**Calculated band gap and formation energy for crystals that contain sulfur**

We ran PBEsol calculations in CP2K for 10 crystals that contain sulfur. The table shows the resulting band gap and formation energy. The mean atomic mass follows directly from each formula.

```
crystal                    band gap (eV)  formation energy (eV/atom)  mean atomic mass (u)
Sn4TeSe2S (P4/mmm)                   0.0                      -0.424                  99.1
BaTiS3 (cubic perovskite)            0.0                      -1.756                  56.3
Zr2SiGeS2 (P-4m2)                    0.0                      -1.324                  57.9
CoS (NiAs type)                      0.0                      -0.430                  45.5
ZrSnS4 (Pc)                          0.2                      -0.890                  56.4
AlGaCu2Se2S2 (C2)                    0.6                      -0.610                  55.7
AgGaS2 (I-42d)                       0.8                      -0.550                  60.4
CdS2 (Pa-3)                          1.0                      -0.382                  58.8
Si2GeS6 (C222)                       1.2                      -0.307                  35.7
BaCdSO (Cmcm)                        1.4                      -1.650                  74.4
```

The table shows no clear link between band gap and formation energy. The highest formation energy in the table belongs to Si2GeS6, at -0.307 eV/atom. The lowest belongs to BaTiS3, at -1.756 eV/atom. Expect PBEsol band gaps to be on the small side. Measured values are usually larger.